Ionisation energy, band gap and electron affinity across films that contain oxygen

For 18 films that contain oxygen I calculated the ionisation energy, band gap and electron affinity with PBE, using SIESTA. The results are in the table below. The crystal structures were relaxed with PBEsol before these calculations.

| crystal | crystal structure | film | ionisation energy (eV) | band gap (eV) | electron affinity (eV) |
|---|---|---|---|---|---|
| SnSiO4(010) | Cmmm | 6.4 Å | 7.48 | 1.655 | 5.83 |
| ZrGeO4(010) | Cmmm | 6.7 Å | 7.38 | 1.808 | 5.57 |
| LuNbO4(110) | I4_1/amd | 7.6 Å | 7.21 | 3.576 | 3.63 |
| GeO2(001) | rutile | 8.7 Å | 6.85 | 0.475 | 6.37 |
| LaClO(100) | P4/nmm | 4.1 Å | 6.82 | 4.732 | 2.09 |
| TiWO5(100) | Pmn2_1 | 5.7 Å | 6.75 | 1.600 | 5.15 |
| NbVO5(010) | Cm | 3.7 Å | 6.56 | 2.177 | 4.38 |
| GaInO3(0001) | R-3 | 18.8 Å | 6.17 | 1.785 | 4.39 |
| NaNbO3(10-11) | R-3 | 4.4 Å | 6.16 | 3.843 | 2.32 |
| TaNbO5(010) | P2_1/m | 9.6 Å | 5.99 | 1.955 | 4.04 |
| Sc2GaInO6(10-10) | P-3m1 | 8.7 Å | 5.75 | 2.054 | 3.70 |
| SrHfO3(100) | I4/mcm | 11.4 Å | 5.70 | 4.104 | 1.60 |
| MgHgO2(11-20) | P3m1 | 8.4 Å | 5.49 | 1.035 | 4.45 |
| Ta2O5(010) | Pmmn | 19.5 Å | 5.42 | 0.855 | 4.56 |
| BaSrHf2O6(100) | I-42m | 5.8 Å | 4.56 | 3.962 | 0.60 |
| CuScO2(11-20) | P6_3/mmc | 6.4 Å | 4.21 | 2.410 | 1.80 |
| Ca3CdO4(110) | P4/mmm | 7.1 Å | 3.78 | 2.046 | 1.74 |
| Y2O3(0001) | R-3c | 12.4 Å | 3.23 | 2.848 | 0.38 |

Where the band gap is larger, the electron affinity is usually smaller. One case against the trend: for LaClO(100) the band gap is 4.732 eV and the electron affinity is 2.09 eV, for Y2O3(0001) the band gap is 2.848 eV and the electron affinity is 0.38 eV. The larger band gap here comes with the larger electron affinity. Of all entries, LaClO(100) has the largest band gap, at 4.732 eV, and GeO2(001) has the smallest, at 0.475 eV.